**Table of density of states near the Fermi level, change in volume per atom and distance to the site's neighbours for point defects in crystals that contain nickel**

I calculated the density of states near the Fermi level, change in volume per atom and distance to the site's neighbours of 11 point defects in crystals that contain nickel with r2SCAN, using GPAW, and the values are collected in the table below.

```
crystal     crystal structure                                           defect  DOS within 0.4 eV of the Fermi level (states/eV per atom)  change in volume (%)  mean distance to neighbours (Å)
Al6CoNi                 P-6m2                                         16.7% Zn                                                       0.19                -0.801                            2.388
Ni4Si3Ge                 Amm2                                         16.7% Al                                                       0.21                 0.375                            2.408
CoNi2PdSi4                 Pm                                           25% Pt                                                       0.27                 3.502                            2.427
Co2NiSi6                P-3m1                                         16.7% In                                                       0.31                 9.850                            2.588
AlNi                     Cmmm    25% Pd, −2% biaxial strain in the (110) plane                                                       0.38                 3.468                            2.499
Al4CoNiRu2               Cmmm                                           25% Ir                                                       0.39                 0.126                            2.719
Zr6NiTe2                P-62m                                         16.7% Hf                                                       0.60                -0.625                            2.581
CoNiTe2                 P-3m1                                         16.7% Sb                                                       0.66                -0.984                            2.614
Ni3Ge              Cu3Au type                                           25% Ga                                                       0.76                 0.074                            2.503
VNi2                     Immm  20% Nb, −0.5% biaxial strain in the (100) plane                                                       0.81                 2.477                            2.565
AlNiCuMo                 Pmmm                                           25% Ga                                                       0.91                 0.036                            2.651
```

Of all the crystals here, AlNiCuMo with 25% Ga has the highest density of states near the Fermi level, 0.91 states/eV per atom, and Al6CoNi with 16.7% Zn the lowest density of states near the Fermi level, 0.19 states/eV per atom. I see a general trend: a higher density of states near the Fermi level usually comes with a larger distance to the site's neighbours. Compare VNi2 with 20% Nb with Al4CoNiRu2 with 25% Ir. The density of states near the Fermi level of VNi2 with 20% Nb is 0.81 states/eV per atom, that of Al4CoNiRu2 with 25% Ir 0.39 states/eV per atom, but the distance to the site's neighbours of VNi2 with 20% Nb, 2.565 Å, is smaller than that of Al4CoNiRu2 with 25% Ir, 2.719 Å. Among the 3 crystals that contain silicon, the mean density of states near the Fermi level is 0.26 states/eV per atom, compared with 0.59 states/eV per atom for the remaining ones.